The table below lists the defect formation energy, maximum shift of a host atom and outward shift of the neighbours of 9 point defects in crystals that contain potassium, calculated with SevenNet-0+D3(BJ) in SevenNet 0.13.0.

<table>
<tr><th>crystal</th><th>crystal structure</th><th>defect</th><th>defect formation energy (eV)</th><th>max. shift of a host atom (Å)</th><th>mean outward shift of neighbours (Å)</th></tr>
<tr><td>KClO3</td><td>R3m</td><td>Cl vacancy, cell of 44 atoms</td><td>1.70</td><td>1.23</td><td>-0.49</td></tr>
<tr><td>K2NaAlF6</td><td>Fm-3m</td><td>Al vacancy, cell of 39 atoms</td><td>16.84</td><td>0.44</td><td>0.01</td></tr>
<tr><td>K4Br2O</td><td>I4/mmm</td><td>K vacancy (14-fold site), cell of 34 atoms</td><td>2.14</td><td>0.36</td><td>0.08</td></tr>
<tr><td>KH</td><td>rock salt</td><td>K vacancy, cell of 31 atoms</td><td>1.90</td><td>0.26</td><td>0.26</td></tr>
<tr><td>K2AlF5</td><td>P4/mmm</td><td>K vacancy, cell of 31 atoms</td><td>5.20</td><td>0.19</td><td>0.07</td></tr>
<tr><td>K4PtGeF12</td><td>P-3m1</td><td>K vacancy (site 2 of 2), cell of 35 atoms</td><td>5.57</td><td>0.19</td><td>0.05</td></tr>
<tr><td>CsKF2</td><td>P4/mmm</td><td>Cs vacancy, cell of 31 atoms</td><td>4.33</td><td>0.18</td><td>0.05</td></tr>
<tr><td>K2GeF6</td><td>P-3m1</td><td>K vacancy, cell of 26 atoms</td><td>5.91</td><td>0.16</td><td>0.04</td></tr>
<tr><td>KCdSb</td><td>P4/nmm</td><td>K vacancy, cell of 23 atoms</td><td>1.59</td><td>0.11</td><td>-0.02</td></tr>
</table>

The largest outward shift of the neighbours in the table belongs to the K vacancy in KH (0.26 Å), whereas the smallest outward shift of the neighbours is found for the Cl vacancy in KClO3 (-0.49 Å). For the crystals considered here, the outward shift of the neighbours and the defect formation energy vary largely independently of each other. All defects considered are neutral. Their energies refer to atoms exchanged with the pure elements.